Crystals of space group P4/mmm compared by minimum optical phonon frequency, mean nearest-neighbour distance and density

I calculated the minimum optical phonon frequency, mean nearest-neighbour distance and density for 11 crystals of space group P4/mmm with PBE, using CP2K, and put the results in the table below.

| crystal | min. optical phonon at Γ (cm⁻¹) | mean nearest-neighbour distance (Å) | density (g/cm³) |
|---|---|---|---|
| AlCo2W | 151 | 2.501 | 11.098 |
| RuMo | 147 | 2.758 | 10.931 |
| ZrHfCO | 157 | 2.301 | 9.986 |
| InCu | 115 | 2.881 | 8.241 |
| Cd7Sb | -26 | 3.188 | 7.831 |
| ZrTaAl2 | 98 | 2.897 | 7.513 |
| LiBi | 181 | 3.190 | 7.393 |
| TaAl6W | 88 | 2.768 | 6.999 |
| CaCu2PbSe4 | 31 | 2.653 | 5.891 |
| ZrAlCN | 24 | 2.231 | 5.260 |
| Li2TaNbO6 | -233 | 2.126 | 5.168 |

The highest minimum optical phonon frequency here belongs to LiBi, at 181 cm⁻¹. The lowest minimum optical phonon frequency belongs to Li2TaNbO6, at -233 cm⁻¹. Crystals with a higher minimum optical phonon frequency mostly have a higher density as well, though not in every case. LiBi and RuMo go against it. The minimum optical phonon frequency of LiBi is higher than that of RuMo (181 cm⁻¹ and 147 cm⁻¹), but the density of LiBi is lower: 7.393 g/cm³ compared with 10.931 g/cm³. In the table, a frequency with a minus sign is an imaginary frequency. Where one shows up, the structure is not stable in the form it was computed in.